### Table of mean nearest-neighbour distance and surface energy for films with (100) faces that contain platinum

The mean nearest-neighbour distance and surface energy reported here for 9 films with (100) faces that contain platinum are calculated values. I obtained them with SevenNet-l3i5, as implemented in SevenNet, and list them in the table.

```
crystal	crystal structure	film	mean nearest-neighbour distance (Å)	surface energy (J/m²)
Ca2MgPdPt(100)	Imm2	8.7 Å	2.724	0.71
HfPtGe2(100)	Pmn2_1	3.8 Å	2.576	1.12
PtGe(100)	Pnma	11.5 Å	2.513	1.07
PtGe2(100)	Pnnm	11.6 Å	2.487	1.20
Pt2SiGe(100)	Pmn2_1	9.1 Å	2.448	1.13
Ni2Pt(100)	Immm	5.3 Å	2.438	2.42
NiPtSiGe(100)	Pmn2_1	5.3 Å	2.363	1.24
CoNiPt(100)	Imm2	4.0 Å	2.334	2.31
NiPtSi2(100)	Pmn2_1	5.3 Å	2.327	1.51
```

The calculated mean nearest-neighbour distance is smallest for NiPtSi2(100), with 2.327 Å, and largest for Ca2MgPdPt(100), with 2.724 Å. The surface energy and the mean nearest-neighbour distance broadly run against each other in this table. A higher surface energy usually comes with a smaller mean nearest-neighbour distance. The trend breaks down for Ni2Pt(100) relative to NiPtSi2(100). Its surface energy is higher, at 2.42 J/m² against 1.51 J/m², but its mean nearest-neighbour distance is larger, at 2.438 Å against 2.327 Å.